## Calculated density and volume per atom of crystals of space group P4/mmm that contain cobalt

The values of density and volume per atom in this table are calculated, not measured. They come from SevenNet-0 runs in SevenNet 0.13.0 for 8 crystals of space group P4/mmm that contain cobalt. The column of mean atomic mass comes from the formula, not from the calculations.

```
crystal,density (g/cm³),mean atomic mass (u),volume per atom (Å³)
TiTaCo2,10.54,86.67,13.650
TiZn2Co,7.35,59.39,13.423
Ti2Ta2Co5Ni,10.22,81.10,13.175
Ta2NbCo9,11.28,82.10,12.088
Al2CoNi,6.01,42.90,11.853
Fe2CoNi,8.36,57.33,11.391
Mn2FeCo9,8.89,58.01,10.832
MnCo,8.97,56.94,10.543
```

The volume per atom is largest for TiTaCo2, with 13.650 Å³. It is smallest for MnCo, with 10.543 Å³. The mean atomic mass and the volume per atom tend to rise together. Some crystals do not follow this.

Ta2NbCo9 has a higher mean atomic mass than TiZn2Co, at 82.10 u against 59.39 u. Yet its volume per atom is smaller, at 12.088 Å³ against 13.423 Å³. The mean volume per atom is 13.416 Å³ for the 3 crystals that contain titanium. It is 11.341 Å³ for the remaining ones.